## Calculated values of density and volume per atom: crystals that contain tellurium

This entry collects density and volume per atom for 11 crystals that contain tellurium. The values come from PET-OMAD-S calculations carried out in UPET. The mean atomic mass is not a calculated result but follows directly from the formula.

```
crystal,structure,density (g/cm³),mean atomic mass (u),volume per atom (Å³)
SiTeH2,P4/mmm,4.2,39,15.456
InCuTe2,R3m,6.1,108,29.565
Cu2TeSe,P-6m2,7.6,83,18.145
Sr2CaTe3,P-3m1,4.8,100,34.324
MgHg3Te2S2,P3m1,6.8,118,29.029
Be3Cd5Te8,Cm,5.7,101,29.139
Sb4Te3S3,C2/m,5.8,97,27.880
LiZnPTeSe3,P1,4.3,67,25.659
GeSnSb4Te8,Cm,6.3,121,31.874
SnPbTeSe,P4/mmm,7.4,133,29.960
TaNbTe5,Pm,6.3,130,34.509
```

The largest volume per atom here belongs to TaNbTe5 (34.509 Å³), and the smallest to SiTeH2 (15.456 Å³). Where the mean atomic mass is higher, the volume per atom is usually larger too, although the relation is not strict. Compare MgHg3Te2S2 and Sr2CaTe3: the mean atomic mass is higher for MgHg3Te2S2 (118 u as opposed to 100 u), yet the volume per atom of MgHg3Te2S2 is smaller, at 29.029 Å³ against 34.324 Å³.